# Maximum atomic spin moment, maximum gap near the Fermi level and change in volume per atom of point defects in crystals that contain oxygen

Below are 10 point defects in crystals that contain oxygen with their maximum atomic spin moment, maximum gap near the Fermi level and change in volume per atom, all computed at the r2SCAN level using the unnamed plane-wave code.

| crystal | crystal structure | defect | max. spin moment of an atom (μB) | max. gap near the Fermi level (eV) | change in volume (%) |
|---|---|---|---|---|---|
| ZrTiO4 | Pmc2_1 | Cl-doped, cell of 24 atoms | 0.26 | 2.62 | -1.363 |
| MnAlO3 | P-1 | Zn-doped, cell of 30 atoms | 3.25 | 0.93 | -1.098 |
| LiNbO3 | R-3 | Ni-doped, cell of 40 atoms | 1.40 | 2.02 | -0.672 |
| GeNi2O4 | spinel | H-doped, cell of 28 atoms | 1.68 | 1.09 | 0.285 |
| ZrO2 | P2_1/c | 6.25% Lu | 0.11 | 4.06 | 0.766 |
| SrO2 | Cmcm | K-doped, cell of 36 atoms | 0.18 | 2.90 | 1.300 |
| YNbO4 | C2/c | 12.5% N | 0.60 | 2.07 | 1.371 |
| HfO2 | P2_1/c | 12.5% Cd | 0.48 | 4.30 | 1.726 |
| SiO2 | P4_12_12 | 3.12% C | 1.04 | 3.05 | 1.960 |
| Si3GeO8 | Immm | Bi-doped, cell of 48 atoms | 0.15 | 2.22 | 4.117 |

In this set, the maximum atomic spin moment is largest for Zn-doped MnAlO3 (3.25 μB) and smallest for ZrO2 with 6.25% Lu (0.11 μB). Broadly, a larger maximum atomic spin moment goes with a smaller maximum gap near the Fermi level in this set. Compare HfO2 with 12.5% Cd and Bi-doped Si3GeO8: HfO2 with 12.5% Cd has the larger maximum atomic spin moment, 0.48 μB against 0.15 μB, yet its maximum gap near the Fermi level of 4.30 eV is larger than the 2.22 eV found for Bi-doped Si3GeO8.